For 12 crystals of space group I4/mmm that contain fluorine we have calculated the band gap and formation energy with PBEsol, using Quantum ESPRESSO, and the results are collected in the following table. The mean atomic mass in the table is not a result of the calculations. It follows directly from the formula. A word of caution is in order: the calculations do not establish that each of these crystals can be made, and some of them exist only on paper.

| crystal | band gap (eV) | mean atomic mass (u) | formation energy (eV/atom) |
|---|---|---|---|
| Ag3ClF2 | 0.00 | 66.18 | -0.71 |
| Sr2Ti2Sb2OF2 | 0.00 | 63.17 | -2.31 |
| Ba2Co2S2OF2 | 0.00 | 56.74 | -1.94 |
| Sr2Ti2As2OF2 | 0.00 | 52.76 | -2.45 |
| Ba2FeF6 | 0.00 | 49.39 | -3.19 |
| Na3Cu2F5 | 0.23 | 29.11 | -1.90 |
| NaBrF | 0.83 | 40.63 | -1.76 |
| Na5Br4F | 3.39 | 45.36 | -1.76 |
| Li5Br4F | 3.73 | 37.33 | -1.78 |
| Mg2CdPbF8 | 3.75 | 43.35 | -2.76 |
| ScAlTl2F8 | 4.27 | 52.72 | -3.14 |
| K2MgF4 | 6.60 | 25.50 | -3.14 |

As a broad tendency, the crystals with the higher mean atomic mass are those with the smaller band gap, but the tendency admits exceptions. Compare ScAlTl2F8 with Na3Cu2F5. The mean atomic mass is 52.72 u for ScAlTl2F8 and 29.11 u for Na3Cu2F5, so that of ScAlTl2F8 is higher. Even so, the band gap of ScAlTl2F8, 4.27 eV, is larger than that of Na3Cu2F5, 0.23 eV. The mean atomic mass of Sr2Ti2As2OF2 (52.76 u) is close to that of ScAlTl2F8 (52.72 u). Their band gap, however, differs clearly, 0.00 eV against 4.27 eV.